Calculated band gaps of crystals of space group Pm that contain tin

We report the band gaps of 12 crystals of space group Pm that contain tin, calculated at the rSCAN level with VASP. The calculations employ structures relaxed in advance with PBEsol. The mean atomic mass requires no calculation, as it is fixed by the chemical formula.

```
crystal     mean atomic mass (u)  band gap (eV)
MgIn2SnN4                  53.59           0.45
MgGa2SnN4                  42.31           1.33
Cd2Sn2SeS3                 79.67           0.24
ZrGeSn2O8                  44.11           2.03
Zn3Au3GeSn                122.30           0.00
Ni3Cu3Sn2                  75.52           0.00
NiAg5Sn2                  104.43           0.00
GeSn                       95.67           0.00
Zn3Pd3GeSn                 88.34           0.00
SiGe2SnO8                  35.00           2.45
MgGaInSnN4                 47.95           0.94
Si6GeSn                    44.98           0.40
```

In broad terms, the mean atomic mass tends to be lower where the band gap is larger. MgIn2SnN4 and Si6GeSn run counter to this tendency. The band gap of MgIn2SnN4 (0.45 eV) exceeds that of Si6GeSn (0.40 eV), whereas the mean atomic mass of MgIn2SnN4 (53.59 u) is higher than that of Si6GeSn (44.98 u).